Listed below are 9 crystals that contain phosphorus together with their formation energy, density, Young's modulus and mean nearest-neighbour distance. Each value comes from a calculation with PET-OMat-S in UPET.

| crystal | structure | formation energy (eV/atom) | density (g/cm³) | Young's modulus (GPa) | mean nearest-neighbour distance (Å) |
|---|---|---|---|---|---|
| InBP2 | P3m1 | 0.1481 | 4.298 | 111 | 2.132 |
| RuOs3P8 | C2/m | -0.5471 | 8.535 | 321 | 2.295 |
| Al3AsP2 | Cmc2_1 | -0.5757 | 2.778 | 111 | 2.399 |
| TaP | P-62m | -0.3043 | 9.793 | 107 | 2.435 |
| Al6As5P | P31m | -0.5012 | 3.405 | 103 | 2.442 |
| CaCdPCl | Pmm2 | -1.0523 | 3.740 | 56 | 2.634 |
| Al3In3Sb4AsP | Cm | -0.1428 | 4.658 | 59 | 2.635 |
| In6SbAs4P | Cm | -0.2010 | 5.234 | 63 | 2.657 |
| K4ZnAsP | R3m | -0.4378 | 2.144 | 19 | 2.891 |

In most cases, a larger mean nearest-neighbour distance goes together with a lower Young's modulus. One exception: In6SbAs4P has a larger mean nearest-neighbour distance than CaCdPCl (2.657 Å against 2.634 Å), while the Young's modulus of In6SbAs4P is higher (63 GPa against 56 GPa). The highest Young's modulus in the table belongs to RuOs3P8 (321 GPa), and the lowest belongs to K4ZnAsP (19 GPa). Of the crystals in the table, 5 contain arsenic. Their mean Young's modulus is 71 GPa, while the remaining crystals average 149 GPa.